## Data on crystals of space group P6_3mc: maximum atomic spin moment and formation energy

The maximum atomic spin moment and formation energy of the 8 crystals of space group P6_3mc in the following table are calculated values, obtained with PBEsol as implemented in GPAW 26.7.0. Unlike the other columns, the mean atomic mass is derived from the formula rather than calculated.

```
crystal,mean atomic mass (u),max. spin moment of an atom (μB),formation energy (eV/atom)
Hf2MoC3,81.5,0.19,-0.04
CeCuSn,107.5,0.67,-0.46
CeHgSn,153.1,0.76,-0.46
BaMnO3,48.1,2.66,-2.28
Ti3VO8,26.9,0.78,-2.80
CdCo2O3,46.4,2.44,-0.66
CeAuSn,151.9,0.76,-0.72
CeAgSn,122.2,0.76,-0.49
```

Among the entries, BaMnO3 has the largest maximum atomic spin moment at 2.66 μB, while Hf2MoC3 has the smallest, at 0.19 μB. There is a general tendency for the maximum atomic spin moment to be smaller in crystals whose formation energy is higher.

The tendency does not hold for every pair. BaMnO3 has the higher formation energy (-2.28 eV/atom against -2.80 eV/atom for Ti3VO8), yet its maximum atomic spin moment of 2.66 μB is larger than that of Ti3VO8, at 0.78 μB. For the 3 crystals that contain oxygen, the mean maximum atomic spin moment comes to 1.96 μB, and for the others to 0.63 μB.